Crystals of space group R-3m that contain carbon: calculated volume per atom and density

For 7 crystals of space group R-3m that contain carbon, the volume per atom and density were calculated with PBE using the unnamed code, and the results are collected in the following table. The mean atomic mass given in the table is not a calculated result but follows directly from the chemical formula.

```
crystal	volume per atom (Å³)	mean atomic mass (u)	density (g/cm³)
SnC2	13.65	47.6	5.79
HfC5	9.49	39.8	6.96
CaZnC2N2	16.92	26.2	2.58
AlC2	9.70	17.0	2.91
SiC3	11.42	16.0	2.33
B3C2	9.38	11.3	2.00
B3C	8.41	11.1	2.19
```

Sorting the crystals by mean atomic mass reveals a general tendency for the density to be higher where the mean atomic mass is higher. A counterexample is provided by SnC2, whose mean atomic mass of 47.6 u is higher than the 39.8 u of HfC5, while its density of 5.79 g/cm³ is lower than that of HfC5, which is 6.96 g/cm³. The lower density of SnC2 compared with HfC5 comes from the larger room its atoms take up, with a volume per atom of 13.65 Å³ against 9.49 Å³. This outweighs the higher mean atomic mass of SnC2, since density is mean atomic mass divided by volume per atom. Among all entries, the highest density is found for HfC5 and the lowest density for B3C2, with values of 6.96 g/cm³ and 2.00 g/cm³ respectively.

PBE usually gives volumes slightly larger than measured ones, and hence densities that are slightly too low.